Listed below are the mean nearest-neighbour distance, density, formation energy and density of states near the Fermi level of 10 crystals that contain tin. None of the values is taken from experiment: each was calculated with AM05, with VASP used for the runs.

```
crystal             mean nearest-neighbour distance (Å)  density (g/cm³)  formation energy (eV/atom)  DOS within 0.2 eV of the Fermi level (states/eV per atom)
SiSn (Cm)                                          2.49            4.545                       0.132                                                      0.067
LiNi3Cu3Sn (Amm2)                                  2.50            8.428                      −0.054                                                      0.488
Fe2CoSn (F-43m)                                    2.55            9.448                      −0.015                                                      0.689
FeCo2Sn3 (Cmmm)                                    2.59            8.883                      −0.116                                                      1.067
Pt4GeSn (P-6m2)                                    2.63           16.895                      −0.285                                                      0.537
Nb6GaSn (Pm-3)                                     2.64            8.782                      −0.204                                                      1.545
Ti3Mn3Sn2 (P-6m2)                                  2.65            7.401                      −0.095                                                      1.103
GeSn (zinc blende)                                 2.66            5.490                       0.025                                                      0.043
CuAuSn (I4/mmm)                                    2.67           11.872                      −0.125                                                      0.287
ThRu2Sn2 (I4/mmm)                                  2.73           10.616                      −0.296                                                      0.496
```

The highest formation energy in the table is found for SiSn, at 0.132 eV/atom, and the lowest formation energy for ThRu2Sn2, at −0.296 eV/atom. Crystals with a higher density are generally found to have a lower formation energy, although the trend is not followed in every case. Exceptions do occur. For Fe2CoSn, a density of 9.448 g/cm³ is found together with a formation energy of −0.015 eV/atom, and for Nb6GaSn, a density of 8.782 g/cm³ together with a formation energy of −0.204 eV/atom. Thus Fe2CoSn has the higher density, but its formation energy is higher.